**Distance to the site's neighbours and change in volume per atom across a set of point defects in crystals that contain tellurium**

For 9 point defects in crystals that contain tellurium, we calculated the distance to the site's neighbours and change in volume per atom with PBE in the unnamed plane-wave code, and the results are listed in the table.

```json
[
  {"crystal": "ZnTe", "crystal structure": "zinc blende", "defect": "B-doped, cell of 32 atoms", "mean distance to neighbours (Å)": 2.41, "change in volume (%)": -1.7},
  {"crystal": "B2Te5", "crystal structure": "I4/m", "defect": "6.25% Zn", "mean distance to neighbours (Å)": 2.62, "change in volume (%)": 0.0},
  {"crystal": "PdTe2", "crystal structure": "Pa-3", "defect": "Cu-doped, cell of 24 atoms", "mean distance to neighbours (Å)": 2.75, "change in volume (%)": -0.1},
  {"crystal": "HgZnTe2", "crystal structure": "P-4m2", "defect": "5% Bi", "mean distance to neighbours (Å)": 2.78, "change in volume (%)": 0.2},
  {"crystal": "In8TeSeS6", "crystal structure": "Cm", "defect": "12.5% Sn", "mean distance to neighbours (Å)": 2.85, "change in volume (%)": -4.0},
  {"crystal": "PtTeSe", "crystal structure": "P3m1", "defect": "In-doped, cell of 27 atoms", "mean distance to neighbours (Å)": 2.86, "change in volume (%)": 3.8},
  {"crystal": "ZnCd3Hg2Te6", "crystal structure": "P3m1", "defect": "25% In", "mean distance to neighbours (Å)": 2.95, "change in volume (%)": 1.5},
  {"crystal": "Te", "crystal structure": "P3_221", "defect": "Bi-doped, cell of 27 atoms", "mean distance to neighbours (Å)": 3.03, "change in volume (%)": -0.3},
  {"crystal": "InBTeF4", "crystal structure": "F-43m", "defect": "As-doped, cell of 28 atoms", "mean distance to neighbours (Å)": 3.15, "change in volume (%)": -0.6}
]
```

Sorting the table by distance to the site's neighbours does not put the change in volume per atom in any recognisable order. The change in volume per atom runs from -4.0 % for In8TeSeS6 with 12.5% Sn up to 3.8 % for In-doped PtTeSe.